The table below lists the elastic constant C13, bulk modulus and Debye temperature of 7 crystals of space group P4/mmm, all calculated with PET-OMAD-S in UPET.

| crystal | C13 (GPa) | bulk modulus (GPa) | elastic Debye temperature (K) |
|---|---|---|---|
| HfTaC2 | 95.4 | 267.54 | 510 |
| Co2IrSi3 | 228.6 | 242.43 | 354 |
| Al2NiCu | 125.5 | 136.82 | 413 |
| CuAg | 118.9 | 130.93 | 282 |
| SbSe3 | 37.4 | 74.52 | 224 |
| Ca2AsH | 17.2 | 47.45 | 387 |
| NaPb | 18.1 | 25.65 | 148 |

On the whole, bulk modulus and Debye temperature rise together here: a higher bulk modulus usually comes with a higher Debye temperature. The trend does not hold for CuAg and Ca2AsH. CuAg has a higher bulk modulus than Ca2AsH (130.93 GPa and 47.45 GPa). Its Debye temperature of 282 K is still lower than the 387 K of Ca2AsH. Of all entries, NaPb has the lowest Debye temperature and HfTaC2 the highest, at 148 K and 510 K respectively.